The mean nearest-neighbour distance, band gap and effective electron mass shown here for 6 crystals of three elements come from r2SCAN+SOC calculations run in the unnamed code.

| crystal | structure | mean nearest-neighbour distance (Å) | band gap (eV) | electron mass (mₑ) |
|---|---|---|---|---|
| LaTaO4 | Pbca | 2.0331 | 3.22 | 0.593 |
| MgWN2 | P6_3/mmc | 2.1294 | 1.18 | 0.478 |
| LiBiO2 | R-3m | 2.3661 | 1.18 | 0.400 |
| TlAgS | Pnma | 2.7107 | 0.61 | 0.343 |
| Na3VTe4 | P-43m | 2.7365 | 1.20 | 2.720 |
| TlAgTe | Pnma | 2.9910 | 0.65 | 0.262 |

Of all entries, LaTaO4 has the largest band gap, at 3.22 eV, and TlAgS the smallest, at 0.61 eV. As a rule, a larger band gap goes with a larger effective electron mass in this table, though not in every case. LaTaO4 and Na3VTe4 go against this tendency. The band gap of LaTaO4 is larger (3.22 eV against 1.20 eV), but its effective electron mass is smaller (0.593 mₑ against 2.720 mₑ).